Mean nearest-neighbour distance and minimum optical phonon frequency, calculated for crystals of four elements

This brief covers 19 crystals of four elements. Their mean nearest-neighbour distance and minimum optical phonon frequency were calculated with MACE-MPA-0, run in MACE 0.3.16. Mean atomic masses are taken from the formulae, not from the calculations.

| crystal | structure | mean nearest-neighbour distance (Å) | min. optical phonon at Γ (cm⁻¹) | mean atomic mass (u) |
|---|---|---|---|---|
| SrSc2HfO6 | P4/mmm | 2.14 | -259.22 | 45 |
| LuSc2TiO6 | R32 | 2.01 | -228.00 | 41 |
| KLaV2O6 | P4/mmm | 2.10 | -186.87 | 38 |
| MgCuPb2O4 | P4/mmm | 2.07 | -149.03 | 71 |
| KTiBiO4 | P4/nmm | 2.12 | -147.61 | 51 |
| Zr3Mo3CN5 | P3m1 | 2.23 | -113.11 | 54 |
| Zn2Pb2Te3Se | Pmmm | 3.00 | -90.05 | 126 |
| SrCaHf2O6 | Amm2 | 2.13 | -81.31 | 58 |
| AgRuSO | R3m | 2.32 | -74.40 | 64 |
| MgZn2Cd2S5 | R3m | 2.43 | 29.49 | 54 |
| Zr2InMo2Te8 | Imm2 | 2.77 | 39.76 | 116 |
| Pt3RuSi2Ge2 | Pm | 2.47 | 58.83 | 111 |
| Li2NbBiO6 | Amm2 | 1.96 | 61.50 | 41 |
| ZrHfTi2S8 | Pm | 2.51 | 70.90 | 52 |
| AgGeBO4 | I-4 | 1.66 | 76.38 | 36 |
| Co5Ni2Si2Ge2 | P3m1 | 2.33 | 76.91 | 56 |
| Ni3IrSiGe3 | Pm | 2.37 | 92.30 | 77 |
| Y2TaNbO8 | C2 | 1.98 | 110.43 | 48 |
| MnCoCuPb | F-43m | 2.70 | 113.46 | 96 |

Of all the entries, MnCoCuPb has the highest minimum optical phonon frequency, at 113.46 cm⁻¹. The lowest minimum optical phonon frequency, -259.22 cm⁻¹, is found for SrSc2HfO6. No clear link between the minimum optical phonon frequency and the mean atomic mass appears in these data. The 4 crystals that contain germanium have a mean minimum optical phonon frequency of 76.10 cm⁻¹, against -60.27 cm⁻¹ for the others. Negative entries in the phonon table denote imaginary frequencies, which indicate that the structure is not stable in this form.